Calculations with r2SCAN+D3(BJ)-ATM in the unnamed code gave the gap between filled and empty levels, distance to the site's neighbours, substitution energy and change in volume per atom for 15 silver-doped crystals, which are tabulated below.

| crystal | crystal structure | defect | gap between filled and empty levels (eV) | mean distance to neighbours (Å) | substitution energy (eV) | change in volume (%) |
|---|---|---|---|---|---|---|
| Ta2O5 | C2/c | Ag-doped, cell of 28 atoms | 0.7 | 2.01 | 13.79 | -0.862 |
| ScVO4 | I4_1/a | Ag-doped, cell of 24 atoms | 1.1 | 1.96 | 11.95 | 0.466 |
| LaAlO3 | R-3c | Ag-doped, cell of 40 atoms | 1.1 | 2.08 | 10.37 | 3.592 |
| Ge2SnO6 | C2 | Ag-doped, cell of 36 atoms | 0.9 | 2.01 | 7.86 | -1.348 |
| MgWO4 | P2/c | Ag-doped, cell of 24 atoms | 0.0 | 2.21 | 7.00 | 3.485 |
| MgZnO2 | Pmc2_1 | Ag-doped, cell of 32 atoms | 0.3 | 2.20 | 6.81 | 1.798 |
| TiZnO3 | R-3 | Ag-doped, cell of 40 atoms | 0.0 | 2.23 | 4.04 | 1.696 |
| ZnMoO4 | P2/c | Ag-doped, cell of 24 atoms | 0.1 | 2.21 | 3.75 | 3.597 |
| LiCl | rock salt | Ag-doped, cell of 54 atoms | 5.2 | 2.67 | 3.20 | 1.572 |
| ZnS | zinc blende | Ag-doped, cell of 54 atoms | 0.0 | 2.46 | 2.73 | 0.563 |
| MgSiP2 | I-42d | Ag-doped, cell of 40 atoms | 0.0 | 2.50 | 2.28 | -0.518 |
| Cu2ZnSnS4 | I-4 | Ag-doped, cell of 32 atoms | 0.0 | 2.45 | 1.89 | -0.718 |
| CdSe | rock salt | Ag-doped, cell of 32 atoms | 0.0 | 2.84 | 1.52 | -0.512 |
| CuBC4N4 | P-43m | Ag-doped, cell of 40 atoms | 3.4 | 2.20 | 1.06 | 4.566 |
| InCuTe2 | I-42d | Ag-doped, cell of 32 atoms | 0.5 | 2.75 | 0.07 | 1.454 |

The extremes of the change in volume per atom were 4.566 % for Ag-doped CuBC4N4 and -1.348 % for Ag-doped Ge2SnO6. The values gave no indication of a clear link between the gap between filled and empty levels and the change in volume per atom. Neutral defects were assumed throughout. Atoms added or removed were exchanged with the pure elements when computing defect energies.